The following defect formation energy and maximum shift of a host atom values were obtained from VASP 6.6.1 calculations with r2SCAN. The set comprised 8 oxygen interstitials in crystals that contain copper.

| crystal | crystal structure | defect | defect formation energy (eV) | max. shift of a host atom (Å) |
|---|---|---|---|---|
| Al4Cu | I4/mmm | O interstitial, cell of 26 atoms | −3.6 | 0.146 |
| CuPt2W | P4/mmm | O interstitial, cell of 33 atoms | 1.3 | 0.231 |
| MgCu2 | cubic Laves | O interstitial, cell of 25 atoms | −2.1 | 0.205 |
| CsCu4S3 | P4/mmm | O interstitial, cell of 33 atoms | −0.9 | 0.245 |
| GaCuS2 | R-3m | O interstitial, cell of 29 atoms | −1.0 | 0.776 |
| Al4CuIr | I422 | O interstitial, cell of 25 atoms | −4.4 | 0.146 |
| Hf2Cu | I4/mmm | O interstitial, cell of 28 atoms | −4.8 | 0.107 |
| Cu3Pt | Cu3Au type | O interstitial, cell of 33 atoms | 0.0 | 0.177 |

As a rule, where the defect formation energy was higher, the maximum shift of a host atom was larger too. Against the tendency, the O interstitial in CuPt2W shows a higher defect formation energy than the O interstitial in GaCuS2 (1.3 eV vs. −1.0 eV), while its maximum shift of a host atom is smaller (0.231 Å vs. 0.776 Å). The upper end of the maximum shift of a host atom range was 0.776 Å, for the O interstitial in GaCuS2. The lower end was 0.107 Å, for the O interstitial in Hf2Cu.